**Calculated mean nearest-neighbour distance, work function and density of states near the Fermi level of films with (0001) faces**

Each row is one of 10 films with (0001) faces. The columns give the mean nearest-neighbour distance, work function and density of states near the Fermi level. These were calculated in Quantum ESPRESSO 7.5 with PBEsol.

| crystal | crystal structure | film | mean nearest-neighbour distance (Å) | work function (eV) | DOS within 0.2 eV of the Fermi level (states/eV per atom) |
|---|---|---|---|---|---|
| In(0001) | hcp | 10.5 Å | 3.2137 | 3.782 | 0.35 |
| Al(0001) | – | 7 Å, Al at the surface | 2.8236 | 3.906 | 0.38 |
| BaPb3(0001) | R-3m | 14.3 Å | 3.3649 | 3.225 | 0.46 |
| Al2In(0001) | – | 8 Å, Al at the surface | 3.0436 | 4.445 | 0.47 |
| Nb3Te4(0001) | P6_3/m | 3.6 Å | 2.7154 | 4.265 | 0.57 |
| CrSn2(0001) | P6_422 | 5.0 Å | 2.8164 | 4.168 | 0.61 |
| Pb(0001) | hcp | 14.6 Å | 3.4109 | 3.836 | 0.67 |
| WPb2(0001) | P6_222 | 5.0 Å | 2.7932 | 4.112 | 0.98 |
| Rh(0001) | – | 9 Å, Rh at the surface | 2.6433 | 5.391 | 1.99 |
| Pd(0001) | hcp | 4.6 Å | 2.7251 | 5.355 | 2.24 |

The work function and the mean nearest-neighbour distance tend to move in opposite directions. A larger work function mostly goes with a smaller mean nearest-neighbour distance. Al2In(0001) is an exception. Its work function is larger than that of WPb2(0001) (4.445 eV against 4.112 eV). But its mean nearest-neighbour distance is larger: 3.0436 Å against 2.7932 Å. The mean nearest-neighbour distance is largest for Pb(0001) (3.4109 Å) and smallest for Rh(0001) (2.6433 Å). For Al(0001), the work function is 3.906 eV and the mean nearest-neighbour distance is 2.8236 Å. For Pb(0001), they are 3.836 eV and 3.4109 Å. So the work function matches closely, but the mean nearest-neighbour distance clearly differs.